### Calculated band gaps for crystals that contain cadmium

This table holds calculated band gaps for 9 crystals that contain cadmium. The method is LDA (VWN), and the program is FLEUR MaX-R8.1. The geometries come from an earlier relaxation with rev-vdW-DF2, not from the method used for the values. Mean atomic mass comes straight from the formula, not from the calculations.

```
crystal    structure  mean atomic mass (u)  band gap (eV)
Cd2Bi2Te5      P-3m1                142.31           0.00
Cd2SeS        P4/mmm                 83.96           0.00
Cd2SeS        P4/nmm                 83.96           0.00
CdSiSe2        P-6m2                 74.61           0.00
CdS        NiAs type                 72.23           0.36
CdSn3O4         P4mm                 66.57           0.46
CdPbTe2       Pmn2_1                143.70           0.67
CdS           P3_221                 72.23           0.74
CdBr2           R-3m                 90.74           2.40
```

Averaged over the 3 crystals that contain selenium, the band gap is 0.00 eV. Over the remaining ones it is 0.77 eV. Between the mean atomic mass and the band gap there is no clear pattern here.